# How crystals that contain aluminium compare in transverse speed of sound and elastic constant C13

None of the numbers below were measured. The transverse speed of sound and elastic constant C13 of these 13 crystals that contain aluminium were calculated with PET-OMAD-S in UPET.

```
crystal     structure  transverse speed of sound (km/s)  C13 (GPa)
Al3InSb4          R3m                               2.4         26
Sc8AlInN10       R-3m                               5.3         88
AlGa5Bi6         P3m1                               1.6         21
Al2InSb2As       P3m1                               2.3         29
YSc2AlN4       P4/mmm                               5.5         93
TiAlAg2          P4mm                               2.4         98
Al5AsP4           I-4                               3.9         61
AlGaIn2As4       P3m1                               2.4         31
Sc2AlBN4       P4/mmm                               6.1        128
GaAlSb2         I-42d                               2.4         36
TiNbAlC         P-6m2                               4.4         82
AlAgTe2         I-42d                               1.7         41
CaAlSiH          P3m1                               4.0         28
```

There is a clear tendency here for a higher elastic constant C13 to come with a higher transverse speed of sound. AlAgTe2 and CaAlSiH go against this trend. AlAgTe2 has the higher elastic constant C13 (41 GPa against 28 GPa), yet its transverse speed of sound is lower, at 1.7 km/s against 4.0 km/s.